## Data on change in volume per atom, density of states near the Fermi level and distance to the site's neighbours for point defects in crystals that contain titanium

For 10 point defects in crystals that contain titanium, the table reports change in volume per atom, density of states near the Fermi level and distance to the site's neighbours. All entries come from PBEsol calculations run in the unnamed plane-wave code.

```
crystal     crystal structure                      defect  change in volume (%)  DOS within 0.4 eV of the Fermi level (states/eV per atom)  mean distance to neighbours (Å)
TiCo3              Cu3Au type  Ta-doped, cell of 32 atoms                   0.7                                                      1.335                            2.522
Ti                        hcp                    5.56% Sr                   5.0                                                      1.309                            3.032
Ti3In                P6_3/mmc  Zr-doped, cell of 24 atoms                   1.4                                                      1.235                            2.959
Ti2Cu                  I4/mmm  Ta-doped, cell of 27 atoms                   0.4                                                      0.842                            2.795
TiCoSi                  P-62m  Ni-doped, cell of 27 atoms                   0.2                                                      0.714                            2.618
Ti8C5                    R-3m   N-doped, cell of 52 atoms                  -0.4                                                      0.482                            2.131
TiRu                CsCl type                    12.5% Mn                  -0.9                                                      0.470                            2.634
Ti4NbAl2C3                R3m                       25% V                  -3.1                                                      0.405                            2.038
ZrHfTi2N4                C2/m   V-doped, cell of 32 atoms                  -0.5                                                      0.403                            2.149
TiIrO4                   Cmmm                     3.12% N                   0.2                                                      0.361                            1.953
```

Among all entries, Ti with 5.56% Sr shows the largest change in volume per atom (5.0 %) and Ti4NbAl2C3 with 25% V the smallest (-3.1 %). As a rule, though not always, the entries with a higher density of states near the Fermi level also show a larger change in volume per atom. For TiRu with 12.5% Mn (density of states near the Fermi level 0.470 states/eV per atom, change in volume per atom -0.9 %) and TiIrO4 with 3.12% N (density of states near the Fermi level 0.361 states/eV per atom, change in volume per atom 0.2 %), the tendency fails: the higher density of states near the Fermi level belongs to TiRu with 12.5% Mn, yet its change in volume per atom is smaller. For Ta-doped TiCo3 and Ti with 5.56% Sr, the density of states near the Fermi level hardly differs (1.335 states/eV per atom against 1.309 states/eV per atom), while the change in volume per atom does (0.7 % against 5.0 %).